### Crystals of three elements: c-axis product of resistivity and mean free path and Drude plasma energy

We calculated the c-axis product of resistivity and mean free path and Drude plasma energy of 10 crystals of three elements with r2SCAN, using VASP. The values are collected below. Mean atomic masses come directly from the formulas, not from the calculations.

| crystal | c-axis product of resistivity and mean free path (×10⁻¹⁶ Ω m²) | Drude plasma energy (eV) | mean atomic mass (u) |
|---|---|---|---|
| NbWC (P4/nmm) | 7.59 | 6.595 | 96 |
| WMoN2 (P3m1) | 7.08 | 5.143 | 77 |
| LiCu2P2 (I4/mmm) | 16.62 | 4.900 | 39 |
| In2CuIr (P4/mmm) | 15.52 | 4.806 | 121 |
| VMoC2 (R3m) | 9.18 | 4.659 | 43 |
| HfNbC (R3m) | 8.40 | 4.619 | 94 |
| HfTaSi (P4/nmm) | 28.99 | 4.390 | 129 |
| CaGaN (P4/nmm) | 103.97 | 4.197 | 41 |
| MoGeC2 (R3m) | 71.42 | 3.011 | 48 |
| TaSi2C3 (P3m1) | 16.47 | 2.673 | 46 |

Crystals with a larger c-axis product of resistivity and mean free path mostly have a lower Drude plasma energy. Compare LiCu2P2 and HfNbC: the c-axis product of resistivity and mean free path of LiCu2P2 is larger (16.62 ×10⁻¹⁶ Ω m² against 8.40 ×10⁻¹⁶ Ω m²), while its Drude plasma energy of 4.900 eV is higher than the 4.619 eV of HfNbC. LiCu2P2 and TaSi2C3 are almost equal in c-axis product of resistivity and mean free path, 16.62 ×10⁻¹⁶ Ω m² and 16.47 ×10⁻¹⁶ Ω m², while the Drude plasma energy is 4.900 eV for LiCu2P2 and 2.673 eV for TaSi2C3. The largest c-axis product of resistivity and mean free path in the table belongs to CaGaN (103.97 ×10⁻¹⁶ Ω m²), the smallest to WMoN2 (7.08 ×10⁻¹⁶ Ω m²).